Each of the 15 crystals of space group Immm that contain selenium in the table has its maximum zone-centre phonon frequency without LO shift and lattice parameter b listed, as calculated with PET-MAD-S 1.6 in UPET.

```
crystal     max. phonon at Γ, no LO shift (cm⁻¹)  b (Å)
Sn3TeSe2                                  114.84  6.173
SnPb2Se3                                  125.97  6.138
GaIn2Te2Se                                134.17  6.076
Hg2PbTeSe2                                141.94  6.449
GaIn2Se3                                  142.89  5.789
Sn3Se2S                                   162.45  5.969
Sn5Se4S                                   172.58  5.994
Ge3Se2S                                   173.64  5.573
Pb5Se4S                                   183.25  6.147
MgHg2TeSe2                                188.08  5.975
Pb3SeS2                                   200.31  6.052
MgPb2SeS2                                 218.08  5.857
Ge7Se5S2                                  228.97  5.582
Hg5SeS4                                   230.39  5.638
Cd7Se5S2                                  231.90  5.619
```

Crystals with a higher maximum zone-centre phonon frequency without LO shift mostly have a smaller lattice parameter b. An exception appears with Pb3SeS2 (maximum zone-centre phonon frequency without LO shift 200.31 cm⁻¹, lattice parameter b 6.052 Å) and GaIn2Se3 (maximum zone-centre phonon frequency without LO shift 142.89 cm⁻¹, lattice parameter b 5.789 Å): the crystal with the higher maximum zone-centre phonon frequency without LO shift, Pb3SeS2, has the larger lattice parameter b. The same happens for MgPb2SeS2 and Ge3Se2S. Although MgPb2SeS2 has the higher maximum zone-centre phonon frequency without LO shift of the two (218.08 cm⁻¹ for MgPb2SeS2, 173.64 cm⁻¹ for Ge3Se2S), its lattice parameter b is larger, with 5.857 Å against 5.573 Å for Ge3Se2S.